The band gaps shown in the table for 9 crystals that contain silicon are not measured but computed, using r2SCAN0 as implemented in VASP 6.6.1. Before these calculations, the crystal structures had been relaxed with a different method, namely r2SCAN. The mean atomic mass requires no calculation of the crystal at all, since it follows from the formula.

| crystal | structure | band gap (eV) | mean atomic mass (u) |
|---|---|---|---|
| Na2SiO3 | Cmc2_1 | 6.86 | 20.34 |
| CaAg2SiS4 | I222 | 2.50 | 51.52 |
| YSc2AlSi4O14 | C2 | 7.38 | 24.64 |
| YScSi2O7 | C2 | 7.87 | 27.46 |
| ScInSiGeO7 | P1 | 6.29 | 33.86 |
| Ag2HgSiTe4 | I-42m | 1.39 | 119.35 |
| Sc2Si2O7 | Fd-3m | 6.83 | 23.46 |
| Ca2AgAu3Si2S8 | P2 | 2.76 | 68.22 |
| ScAlSi2O7 | C2 | 7.77 | 21.83 |

A general trend links the two properties, in that a higher mean atomic mass usually comes with a smaller band gap. A counterexample is provided by YScSi2O7, whose mean atomic mass of 27.46 u is higher than the 20.34 u of Na2SiO3, while its band gap (7.87 eV) is nevertheless larger than the 6.86 eV of Na2SiO3. If we separate out the 6 crystals that contain oxygen, their mean band gap is 7.17 eV, while the others average 2.22 eV.